The 10 films with (100) faces in the table below were calculated with LDA in Quantum ESPRESSO, and for each we give the ionisation energy, minimum direct gap and electron affinity. Before the calculations reported here, each structure was relaxed with r2SCAN.

```
crystal       crystal structure             film  ionisation energy (eV)  minimum direct gap (eV)  electron affinity (eV)
GaB2N3(100)                Imm2            8.2 Å                   6.101                     2.37                    4.05
NaBF4(100)                 Cmcm           10.2 Å                   9.739                     7.83                    1.98
SiGe(100)                  Ama2  7.8 Å, H-capped                   4.692                     1.07                    3.63
PbHBrO(100)                Pnma           10.9 Å                   6.817                     2.82                    4.14
HfO2(100)                Pca2_1           10.4 Å                   7.413                     4.12                    3.29
Sc3InN4(100)             I4/mmm            4.5 Å                   4.288                     1.30                    2.98
Cd2TeSe(100)             Pmn2_1            8.9 Å                   5.684                     1.22                    4.46
V2O5(100)                  Pmmn            3.5 Å                   7.988                     2.52                    5.57
SiC(100)                   C2/m           14.9 Å                   4.387                     0.88                    3.84
SiO2(100)                C222_1           13.0 Å                   7.151                     2.02                    5.14
```

Comparing the electron affinity with the minimum direct gap, no clear trend emerges across these crystals. Of the crystals listed, 4 contain oxygen. Their electron affinity averages 4.54 eV, against 3.49 eV for the remaining ones. The electron affinity ranges from 1.98 eV for NaBF4(100) to 5.57 eV for V2O5(100).